The table gives band gap on the k-point mesh, volume per atom, net spin moment per atom and formation energy for 11 crystals that contain oxygen, calculated with PBE+U in VASP 6.6.1. A gap below 0.1 eV counts as zero.

| crystal | structure | gap on the k-point mesh (eV) | volume per atom (Å³) | net moment per atom (μB) | formation energy (eV/atom) |
|---|---|---|---|---|---|
| Cd3Ni9O16 | C2 | 0.00 | 11.15 | 0.36 | -1.07 |
| K6NiPbO5 | P-1 | 1.72 | 23.00 | 0.15 | -1.40 |
| Na6Li2CrO6 | R-3 | 0.97 | 11.80 | 0.13 | -1.59 |
| Li3MnNi3O8 | C2/m | 0.00 | 9.30 | 0.40 | -1.60 |
| Na3MnPtO4 | Cmcm | 1.60 | 14.50 | 0.00 | -1.61 |
| Rb2FeGe2O6 | C222_1 | 1.79 | 17.39 | 0.36 | -2.05 |
| Rb2CrMo3O12 | R-3m | 0.89 | 14.97 | 0.11 | -2.09 |
| Ba3Mn2O7 | I4/mmm | 0.00 | 14.35 | 0.60 | -2.53 |
| Sr2FeWO6 | P2_1/c | 2.42 | 13.25 | 0.00 | -2.68 |
| VMnAlO4 | Imma | 1.93 | 10.93 | 0.00 | -2.73 |
| LaV3B4O12 | R32 | 1.75 | 10.69 | 0.10 | -2.90 |

On the whole, the net spin moment per atom is smaller where the band gap on the k-point mesh is larger. Rb2FeGe2O6 and Rb2CrMo3O12 are an exception. The band gap on the k-point mesh of Rb2FeGe2O6, 1.79 eV, exceeds that of Rb2CrMo3O12, 0.89 eV, yet the net spin moment per atom of Rb2FeGe2O6 is larger: 0.36 μB against 0.11 μB. LaV3B4O12 and Na3MnPtO4 give one more counter-example. With the larger band gap on the k-point mesh of the two, 1.75 eV against 1.60 eV, LaV3B4O12 still has the larger net spin moment per atom: 0.10 μB against 0.00 μB.